**Point defects in crystals that contain nickel: change in volume per atom and distance to the site's neighbours**

The following table gives change in volume per atom and distance to the site's neighbours for 7 point defects in crystals that contain nickel, as calculated by SevenNet at the SevenNet-0 level.

```
crystal   crystal structure                      defect  change in volume (%)  mean distance to neighbours (Å)
Ni3S4                 Fd-3m  Mn-doped, cell of 28 atoms                 0.417                            2.153
NiPt4Si5               P3m1                      20% Al                 0.796                            2.535
Ni6Pt                  R-3m                    4.17% Pd                 1.214                            2.580
ScNi2           cubic Laves  Lu-doped, cell of 24 atoms                 0.875                            2.926
NiCu3                 Fm-3m  Fe-doped, cell of 32 atoms                 0.331                            2.491
FeNi3                I4/mmm                      20% Zn                 0.331                            2.518
MnAl2Ni3             P4/mmm  Fe-doped, cell of 24 atoms                -0.147                            2.480
```

Of all entries, Lu-doped ScNi2 has the largest distance to the site's neighbours, at 2.926 Å, and Mn-doped Ni3S4 the smallest, at 2.153 Å. Distance to the site's neighbours and change in volume per atom tend to rise together across the table. Fe-doped NiCu3 departs from the tendency relative to Mn-doped Ni3S4: distance to the site's neighbours 2.491 Å against 2.153 Å, change in volume per atom 0.331 % against 0.417 %. Its change in volume per atom is thus smaller although its distance to the site's neighbours is larger.